# Computed maximum zone-centre phonon frequency without LO shift, elastic constant C13, density and Debye temperature for crystals that contain hafnium

For each of 18 crystals that contain hafnium, the table gives the maximum zone-centre phonon frequency without LO shift, elastic constant C13, density and Debye temperature, computed with SevenNet-l3i5 using the SevenNet 0.13.0 code.

| crystal | structure | max. phonon at Γ, no LO shift (cm⁻¹) | C13 (GPa) | density (g/cm³) | elastic Debye temperature (K) |
|---|---|---|---|---|---|
| Hf2SiGeO8 | I-4 | 813.48 | 147 | 7.9 | 518.02 |
| Ba3Zr2HfO9 | P-3m1 | 769.81 | 97 | 6.7 | 493.83 |
| Zr2HfPb3O9 | P3m1 | 750.84 | 71 | 8.3 | 329.73 |
| HfTiN2 | P-6m2 | 738.58 | 154 | 9.9 | 542.22 |
| HfNbN2 | P-6m2 | 716.01 | 144 | 10.9 | 510.15 |
| Sr3Hf2NbO9 | P4/mmm | 700.73 | 86 | 6.8 | 475.76 |
| HfZn2SnO6 | R3 | 697.95 | 108 | 7.4 | 450.29 |
| SrHfO2F2 | R3m | 671.03 | 82 | 6.9 | 372.89 |
| Hf3C2N | I4/mmm | 620.28 | 132 | 12.9 | 497.54 |
| Zr2Hf2CN2 | R3m | 586.58 | 131 | 9.8 | 413.18 |
| Hf3CrMo2N6 | P3m1 | 573.65 | 159 | 11.0 | 460.21 |
| Hf2NbMoN4 | I-4m2 | 562.71 | 165 | 11.0 | 374.10 |
| HfTiVN3 | P3m1 | 556.68 | 196 | 8.9 | 487.12 |
| HfTaSiC | R3m | 548.58 | 141 | 11.2 | 358.56 |
| HfNbSiC | R3m | 542.60 | 129 | 8.7 | 413.17 |
| Hf3Ta3C2N | P3 | 495.11 | 153 | 13.7 | 310.60 |
| Cs2HfI3Br3 | R3m | 189.96 | 5 | 4.5 | 80.35 |
| Hf2NiRu | Heusler | 114.80 | 162 | 12.8 | 198.54 |

The elastic constant C13 spans the range from 5 GPa for Cs2HfI3Br3 to 196 GPa for HfTiVN3. A higher elastic constant C13 tends to go with a higher density in this table.

The trend is not without exceptions. The elastic constant C13 of HfTiVN3 is higher than that of Hf3C2N, 196 GPa compared with 132 GPa, but the density of HfTiVN3 is lower: 8.9 g/cm³ against 12.9 g/cm³. Although HfTiN2 and Hf3Ta3C2N barely differ in elastic constant C13 (154 GPa and 153 GPa), their density is clearly different (9.9 g/cm³ and 13.7 g/cm³). A mean elastic constant C13 of 154 GPa for the 8 crystals that contain nitrogen compares with 103 GPa for all the others.